Current results on minimum direct gap and effective electron mass for crystals that contain sulfur

In this round I calculated minimum direct gap and effective electron mass for 7 crystals that contain sulfur using SIESTA 5.4.2 with PBEsol+D3(BJ), and I list the values here. All structures were relaxed beforehand with PBEsol, and I kept them fixed for the calculations reported here.

```
crystal	structure	minimum direct gap (eV)	electron mass (mₑ)
ZnS	P6_3mc	2.42	0.17
Cs6ZnSnS6	Cm	1.98	0.42
ZnSiCS	R3m	1.96	0.31
La4S3O3	P2/m	1.17	0.74
Zn4HgS5	R3m	1.05	0.14
Cd4HgS5	P3m1	0.73	0.10
KCuS2	Cmcm	0.72	0.63
```

The values of minimum direct gap do not follow the effective electron mass in any obvious way. Of the crystals in the table, La4S3O3 has the largest effective electron mass (0.74 mₑ) and Cd4HgS5 the smallest effective electron mass (0.10 mₑ). For the 4 entries that contain zinc, I get a mean effective electron mass of 0.26 mₑ. The other crystals give a mean of 0.49 mₑ.